## Data for crystals that contain tin: mean nearest-neighbour distance and density

The table below lists the mean nearest-neighbour distance and density of 9 crystals that contain tin, as calculated with PET-OMat-S in UPET. Unlike the other columns, the mean atomic mass was not calculated but derived from the formula.

\begin{tabular}{lrrrr}
\hline
crystal & structure & mean atomic mass (u) & mean nearest-neighbour distance (Å) & density (g/cm³) \\
\hline
Si3Ge5Sn2 & C2 & 68.5 & 2.4762 & 4.6 \\
SrTi2SnO6 & Fm-3m & 39.8 & 2.1365 & 5.4 \\
GeSn3 & P3m1 & 107.2 & 2.7476 & 5.3 \\
Ti3Sn & Pmmn & 65.6 & 2.8436 & 6.0 \\
Li2AgSn & F-43m & 60.1 & 2.8538 & 5.6 \\
Sn3TeSeS & C2 & 99.1 & 2.8868 & 5.7 \\
Si5GeSn2 & P3m1 & 56.3 & 2.4485 & 3.8 \\
Ge3SnO8 & R-3 & 38.7 & 1.9321 & 6.7 \\
Si2Ge3Sn3 & Cm & 78.8 & 2.5262 & 4.5 \\
\hline
\end{tabular}

The smallest mean nearest-neighbour distance is obtained for Ge3SnO8, with 1.9321 Å, and the largest for Sn3TeSeS, with 2.8868 Å. A higher mean atomic mass tends to go with a larger mean nearest-neighbour distance in this table. Si2Ge3Sn3 and Li2AgSn run against this tendency. Although Si2Ge3Sn3 has the higher mean atomic mass (78.8 u, compared with 60.1 u for Li2AgSn), its mean nearest-neighbour distance of 2.5262 Å is smaller than the 2.8538 Å of Li2AgSn.